Table of band gap and mean nearest-neighbour distance for crystals that contain yttrium

All values of band gap and mean nearest-neighbour distance in this table come from optB88-vdW calculations performed with SIESTA on 11 crystals that contain yttrium.

| crystal | band gap (eV) | mean nearest-neighbour distance (Å) |
|---|---|---|
| Y2Si2O7 (C2/m) | 4.79 | 1.7588 |
| Y2O3 (P-3m1) | 4.14 | 2.2805 |
| LaYO3 (P3m1) | 3.99 | 2.3342 |
| YScO3 (C2/m) | 3.78 | 2.1375 |
| YVO4 (I4_1/amd) | 2.82 | 1.8214 |
| YTaO4 (Cmmm) | 2.54 | 2.0358 |
| YSc2InN4 (I4/mmm) | 0.69 | 2.3285 |
| CsYCdN2 (P222) | 0.37 | 2.5164 |
| Y4PN3 (Pm-3m) | 0.00 | 2.5673 |
| YZn (CsCl type) | 0.00 | 3.0753 |
| YSe (rock salt) | 0.00 | 2.8894 |

There is a general tendency for the band gap to be smaller where the mean nearest-neighbour distance is larger. One deviation concerns Y2O3 and YVO4, where the mean nearest-neighbour distance is larger for Y2O3 (2.2805 Å, compared with 1.8214 Å for YVO4) but the band gap of Y2O3 (4.14 eV) is larger than that of YVO4 (2.82 eV). Likewise, LaYO3 shows the larger mean nearest-neighbour distance when compared with YTaO4 (2.3342 Å and 2.0358 Å, respectively), but its band gap is larger (3.99 eV against 2.54 eV). The crystals LaYO3 and YSc2InN4 have almost the same mean nearest-neighbour distance, 2.3342 Å and 2.3285 Å, but clearly different values of band gap, 3.99 eV and 0.69 eV.